A survey of electron affinity and minimum direct gap in films that contain silicon

For 15 films that contain silicon, we collect here the electron affinity and minimum direct gap as calculated with PBE0@PBE using GPAW. The geometries were taken from an earlier relaxation carried out with PBEsol.

```
crystal,crystal structure,film,electron affinity (eV),minimum direct gap (eV)
SiS2(110),I-42d,13.3 Å,3.6,4.3
Si5S2O8(001),–,"9 Å, S at the surface",3.3,5.0
Si5Se2O8(001),–,"9 Å, Se at the surface",3.3,4.4
SiGeO4(100),P2_1,4.4 Å,3.2,7.1
LaTaSi2O8(100),I-4m2,6.9 Å,3.0,6.0
SiGe(010),Cm,"7.9 Å, H-capped",2.8,2.5
Si5Ge(010),Imm2,"5.8 Å, H-capped",2.6,2.8
Si2N2O(110),Cmc2_1,4.7 Å,2.5,5.8
Si3Ge(11-20),R3m,"3.9 Å, H-capped",2.3,3.5
ZrSiC2(11-20),P6_3mc,8.2 Å,2.1,2.4
Ca4SiGe(101),P4/mmm,4.1 Å,1.7,1.7
MgSiN2(010),Pna2_1,16.2 Å,1.7,5.3
Y2Si3N4O3(100),P-42_1m,3.8 Å,1.7,4.7
SiC(10-10),wurtzite,"13.3 Å, H-capped",1.7,4.6
Y2Si2O7(110),C2/m,10.7 Å,1.3,6.7
```

The largest electron affinity in the table belongs to SiS2(110) (3.6 eV), and the smallest to Y2Si2O7(110) (1.3 eV). We find no consistent pattern linking the minimum direct gap to the electron affinity in this table.